Crystals that contain tungsten: formation energy, volume per atom and density

This file holds formation energy, volume per atom and density for 9 crystals that contain tungsten. The values come from r2SCAN+D3(BJ) calculations run in VASP 6.6.1. The mean atomic mass is not a calculated result. It follows from the formula.

```
crystal       structure  formation energy (eV/atom)  volume per atom (Å³)  mean atomic mass (u)  density (g/cm³)
WMo3S8             Pmm2                      -1.038                17.890                  60.7            5.632
Nb2W2TeSe4S3         Cm                      -0.846                20.959                  91.1            7.217
WSeS               Imm2                      -0.797                19.282                  98.3            8.465
WMo3Te7Se            Pm                      -0.277                25.185                 120.3            7.933
Ti2ReWS8           Pmm2                      -1.102                18.263                  60.2            5.473
TaW3Se8            Imm2                      -0.683                20.859                 113.7            9.050
WMoSe2S2             Pm                      -0.851                19.177                  83.6            7.243
ZrTaW2Se5S3          Pm                      -0.936                21.052                  94.2            7.434
NbWMo2Se8          Pmm2                      -0.768                20.785                  91.7            7.326
```

Among these crystals, the volume per atom of WMo3Te7Se is largest, at 25.185 Å³. The volume per atom of WMo3S8 is smallest, at 17.890 Å³. Crystals with a higher mean atomic mass mostly have a larger volume per atom as well. There are exceptions.

One exception is WSeS. It has a higher mean atomic mass than Nb2W2TeSe4S3 (98.3 u against 91.1 u), but its volume per atom is smaller (19.282 Å³ against 20.959 Å³). Of the crystals listed, 6 contain sulfur. On average their volume per atom is 19.437 Å³. The other crystals average 22.276 Å³.